Calculated maximum zone-centre phonon frequency without LO shift, Debye temperature and longitudinal speed of sound of crystals of two elements

We report here the maximum zone-centre phonon frequency without LO shift, Debye temperature and longitudinal speed of sound of 13 crystals of two elements, as calculated at the PET-OMAD-S level in UPET.

| crystal | structure | max. phonon at Γ, no LO shift (cm⁻¹) | elastic Debye temperature (K) | longitudinal speed of sound (km/s) |
|---|---|---|---|---|
| CrSi2 | P6_422 | 468 | 762.7 | 8.700 |
| Si7C3 | R3m | 774 | 660.3 | 8.531 |
| CaH2 | Pnma | 1130 | 578.9 | 6.650 |
| TcSi | P2_13 | 444 | 504.2 | 6.786 |
| Cr3Sn | Pm-3n | 308 | 478.6 | 6.338 |
| Al2S3 | Cc | 496 | 399.9 | 5.448 |
| WMo6 | C2/m | 250 | 385.6 | 5.795 |
| TiH2 | I4/mmm | 1335 | 383.7 | 6.428 |
| Li9Ge4 | P6_3/mmc | 428 | 382.8 | 4.771 |
| PtSi | Pnma | 415 | 313.5 | 4.711 |
| LiBr | rock salt | 175 | 279.0 | 3.894 |
| Na3As | P6_3/mmc | 207 | 272.3 | 4.135 |
| AgCl | rock salt | 117 | 144.6 | 3.297 |

The highest maximum zone-centre phonon frequency without LO shift in the table is that of TiH2 (1335 cm⁻¹), and the lowest is that of AgCl (117 cm⁻¹). The longitudinal speed of sound and the maximum zone-centre phonon frequency without LO shift broadly increase together across the table.

This tendency is not without exceptions. CrSi2 has a higher longitudinal speed of sound than TiH2 (8.700 km/s against 6.428 km/s), yet its maximum zone-centre phonon frequency without LO shift is lower (468 cm⁻¹ against 1335 cm⁻¹). Cr3Sn and TiH2 are almost indistinguishable in longitudinal speed of sound (6.338 km/s against 6.428 km/s), yet their maximum zone-centre phonon frequency without LO shift differs substantially, being 308 cm⁻¹ for Cr3Sn and 1335 cm⁻¹ for TiH2.